The table below lists the volume per atom, longitudinal speed of sound and elastic constant C44 of 12 crystals of four elements, all calculated with SevenNet-0 in SevenNet.

```
crystal,volume per atom (Å³),longitudinal speed of sound (km/s),C44 (GPa)
ZrHfAl4C5 (R3m),12.049,7.48,94
LuSc2AlO6 (P-6m2),12.132,6.95,78
Mg2ZnCdO4 (R-3m),10.779,6.43,48
Ca2MgAsN (P4/mmm),19.561,6.17,43
ScZn3InO6 (R3m),12.898,6.10,39
AlGaCoRu (P4mm),12.838,5.78,73
Hf2MoCN2 (P-3m1),11.407,5.68,106
La2AlInO6 (R-3),12.796,5.67,42
TaWCN (P3m1),10.928,5.36,67
TiNbRuMo (F-43m),15.861,5.35,26
ZrNb2Mn8Al (P3m1),13.325,5.32,26
SnPbSO2 (P4/mmm),17.393,4.66,27
```

On the whole, crystals with a higher longitudinal speed of sound also tend to have a higher elastic constant C44, although the trend is not without exceptions. A counterexample is Mg2ZnCdO4, whose longitudinal speed of sound (6.43 km/s) is higher than that of Hf2MoCN2 (5.68 km/s) but whose elastic constant C44 (48 GPa) is lower than the value for Hf2MoCN2 (106 GPa). A further case is ScZn3InO6 compared with TaWCN: the longitudinal speed of sound of ScZn3InO6 is higher (6.10 km/s against 5.36 km/s), and still its elastic constant C44 of 39 GPa is lower than the 67 GPa found for TaWCN.